We calculated longitudinal speed of sound, Young's modulus and Debye temperature for 13 crystals that contain sulfur. The method was MACE-MPA-0 and the program was MACE 0.3.16. The results are collected in the table below.

<table>
<tr><th>crystal</th><th>longitudinal speed of sound (km/s)</th><th>Young's modulus (GPa)</th><th>elastic Debye temperature (K)</th></tr>
<tr><td>NaLiS2 (P3m1)</td><td>4.53</td><td>28</td><td>287</td></tr>
<tr><td>Cd4Te2SeS (Pmm2)</td><td>3.28</td><td>36</td><td>168</td></tr>
<tr><td>Mg7Se6S (Imm2)</td><td>4.98</td><td>50</td><td>278</td></tr>
<tr><td>KTl2Bi3S6 (C2/m)</td><td>3.22</td><td>50</td><td>193</td></tr>
<tr><td>AlCdS2Cl (P2/m)</td><td>4.48</td><td>51</td><td>283</td></tr>
<tr><td>SnPb3Te3S (P4/mmm)</td><td>3.03</td><td>52</td><td>173</td></tr>
<tr><td>MgS2 (C2/m)</td><td>6.24</td><td>58</td><td>366</td></tr>
<tr><td>Ca4CSI2 (C2/m)</td><td>4.43</td><td>59</td><td>287</td></tr>
<tr><td>Ca4Se3SO12 (Pm)</td><td>5.43</td><td>74</td><td>386</td></tr>
<tr><td>Hf2TiNbS8 (Cmm2)</td><td>5.06</td><td>83</td><td>303</td></tr>
<tr><td>Zr2TeSO2 (P2_1)</td><td>5.03</td><td>89</td><td>301</td></tr>
<tr><td>NaLiTa2S6 (Cmmm)</td><td>5.03</td><td>90</td><td>330</td></tr>
<tr><td>Zr5Se3S (Cm)</td><td>4.69</td><td>101</td><td>300</td></tr>
</table>

Zr5Se3S has the highest Young's modulus in the table, 101 GPa. At the other end, NaLiS2 has the lowest Young's modulus, 28 GPa. Most crystals with a higher Debye temperature also have a higher Young's modulus. This is a tendency, not a strict rule. NaLiS2 and SnPb3Te3S go against this tendency. NaLiS2 has the higher Debye temperature of the two (287 K and 173 K), but its Young's modulus of 28 GPa is lower than that of SnPb3Te3S, which is 52 GPa.